I've put the density and volume per atom of 9 crystals that contain boron into the table below. The figures come from PBE calculations run in the unnamed plane-wave code. The mean atomic mass follows from the formula alone and needs no calculation of this kind.

| crystal | mean atomic mass (u) | density (g/cm³) | volume per atom (Å³) |
|---|---|---|---|
| Al3BSb2 (P-3m1) | 56 | 4.87 | 19.06 |
| ZrB2 (Pmmn) | 38 | 5.23 | 11.95 |
| AlCrB (Cmcm) | 30 | 4.82 | 10.31 |
| CaBC (P6_3/mmc) | 21 | 3.36 | 10.38 |
| BP (Imm2) | 21 | 2.79 | 12.42 |
| Mg3B2 (I4/mmm) | 19 | 1.74 | 18.08 |
| BN (P6_3mc) | 12 | 3.46 | 5.96 |
| B2N (P6/mmm) | 12 | 2.06 | 9.56 |
| BeB (P6/mmm) | 10 | 1.95 | 8.44 |

- There is a general tendency for the volume per atom to be larger where the mean atomic mass is higher.
- AlCrB goes against this: its mean atomic mass is higher than that of Mg3B2 (30 u against 19 u), yet its volume per atom is smaller (10.31 Å³ against 18.08 Å³).
- Of all the crystals here, Al3BSb2 has the largest volume per atom (19.06 Å³) and BN the smallest (5.96 Å³).